The electron affinity, minimum direct gap, mean nearest-neighbour distance and surface energy of films that contain oxygen

What follows is a set of 13 films that contain oxygen, with the electron affinity, minimum direct gap, mean nearest-neighbour distance and surface energy of each worked out by calculation with PBE in VASP.

```json
[
  {"crystal": "MgZnO2(11-20)", "crystal structure": "P-6m2", "film": "5.3 Å", "electron affinity (eV)": 3.61, "minimum direct gap (eV)": 2.185, "mean nearest-neighbour distance (Å)": 1.979, "surface energy (J/m²)": 1.058},
  {"crystal": "LaZnSbO(100)", "crystal structure": "P4/nmm", "film": "4.2 Å", "electron affinity (eV)": 3.01, "minimum direct gap (eV)": 0.575, "mean nearest-neighbour distance (Å)": 2.436, "surface energy (J/m²)": 0.534},
  {"crystal": "Si3GeO8(010)", "crystal structure": "Immm", "film": "9.1 Å", "electron affinity (eV)": 4.90, "minimum direct gap (eV)": 2.848, "mean nearest-neighbour distance (Å)": 1.761, "surface energy (J/m²)": 1.100},
  {"crystal": "Al2O3(001)", "crystal structure": "C2/m", "film": "11.0 Å", "electron affinity (eV)": 3.81, "minimum direct gap (eV)": 2.746, "mean nearest-neighbour distance (Å)": 1.778, "surface energy (J/m²)": 1.414},
  {"crystal": "LaYO3(11-20)", "crystal structure": "P3m1", "film": "7.6 Å", "electron affinity (eV)": 1.36, "minimum direct gap (eV)": 3.071, "mean nearest-neighbour distance (Å)": 2.224, "surface energy (J/m²)": 0.990},
  {"crystal": "SiO2(100)", "crystal structure": "rutile", "film": "14.8 Å", "electron affinity (eV)": 3.97, "minimum direct gap (eV)": 4.546, "mean nearest-neighbour distance (Å)": 1.757, "surface energy (J/m²)": 0.981},
  {"crystal": "ZnO(10-10)", "crystal structure": "wurtzite", "film": "5.7 Å", "electron affinity (eV)": 4.53, "minimum direct gap (eV)": 1.304, "mean nearest-neighbour distance (Å)": 1.900, "surface energy (J/m²)": 0.781},
  {"crystal": "PbSbAsO6(11-20)", "crystal structure": "P312", "film": "10.4 Å", "electron affinity (eV)": 4.75, "minimum direct gap (eV)": 2.451, "mean nearest-neighbour distance (Å)": 1.928, "surface energy (J/m²)": 0.718},
  {"crystal": "GeSnO4(010)", "crystal structure": "P2_1/c", "film": "7.0 Å", "electron affinity (eV)": 6.35, "minimum direct gap (eV)": 1.677, "mean nearest-neighbour distance (Å)": 1.905, "surface energy (J/m²)": 0.887},
  {"crystal": "RbAlO2(100)", "crystal structure": "Pna2_1", "film": "8.5 Å", "electron affinity (eV)": 0.81, "minimum direct gap (eV)": 2.293, "mean nearest-neighbour distance (Å)": 2.000, "surface energy (J/m²)": 0.648},
  {"crystal": "Cs2O(11-20)", "crystal structure": "R-3m", "film": "10.6 Å", "electron affinity (eV)": 1.57, "minimum direct gap (eV)": 0.559, "mean nearest-neighbour distance (Å)": 2.720, "surface energy (J/m²)": 0.155},
  {"crystal": "Mg2ZnO3(010)", "crystal structure": "C2/m", "film": "9.1 Å", "electron affinity (eV)": 3.67, "minimum direct gap (eV)": 1.491, "mean nearest-neighbour distance (Å)": 2.055, "surface energy (J/m²)": 1.760},
  {"crystal": "HfO2(100)", "crystal structure": "P4_2/mnm", "film": "7.3 Å", "electron affinity (eV)": 3.75, "minimum direct gap (eV)": 3.926, "mean nearest-neighbour distance (Å)": 2.010, "surface energy (J/m²)": 1.261}
]
```

Where the electron affinity is larger, the mean nearest-neighbour distance is usually smaller. The comparison of GeSnO4(010) with SiO2(100) goes against the trend. With 6.35 eV to 3.97 eV, GeSnO4(010) has the larger electron affinity, but with 1.905 Å to 1.757 Å, its mean nearest-neighbour distance is the larger of the two. GeSnO4(010) has the largest electron affinity in the table, 6.35 eV, and RbAlO2(100) the smallest electron affinity, 0.81 eV.